**Density and density of states near the Fermi level calculated for crystals that contain tellurium**

A table of 12 crystals that contain tellurium is given below, with the density and density of states near the Fermi level of each. These quantities were computed with PBEsol, and VASP was used for the calculations.

| crystal | structure | density (g/cm³) | DOS within 0.2 eV of the Fermi level (states/eV per atom) |
|---|---|---|---|
| Ti2P4Te | P-6m2 | 3.5 | 0.52 |
| Sc6CoTe2 | P-62m | 5.2 | 1.24 |
| P2TeO2 | I4/mmm | 5.3 | 0.23 |
| ZnCdCuTe3 | Imm2 | 6.1 | 0.43 |
| CrGeTeSe | R3m | 6.4 | 0.34 |
| BeCdTeSe | R3m | 6.7 | 0.29 |
| Cd2Sn2TeSe3 | P4/mmm | 6.7 | 0.19 |
| NaAuB2Te4 | I422 | 7.0 | 0.25 |
| CdTe | NiAs type | 7.3 | 0.22 |
| BiSbTe3 | Immm | 7.5 | 0.63 |
| TaVTe2 | R-3m | 10.5 | 1.23 |
| Rh3Te2 | Cmcm | 10.6 | 0.64 |

The highest density in the table is found for Rh3Te2 (10.6 g/cm³), and the lowest density for Ti2P4Te (3.5 g/cm³). A clear link between density of states near the Fermi level and density is not apparent in this set of crystals. If Sc6CoTe2 is compared with TaVTe2, almost equal values of density of states near the Fermi level are found, 1.24 states/eV per atom and 1.23 states/eV per atom. The density is clearly different, though: 5.2 g/cm³ and 10.5 g/cm³.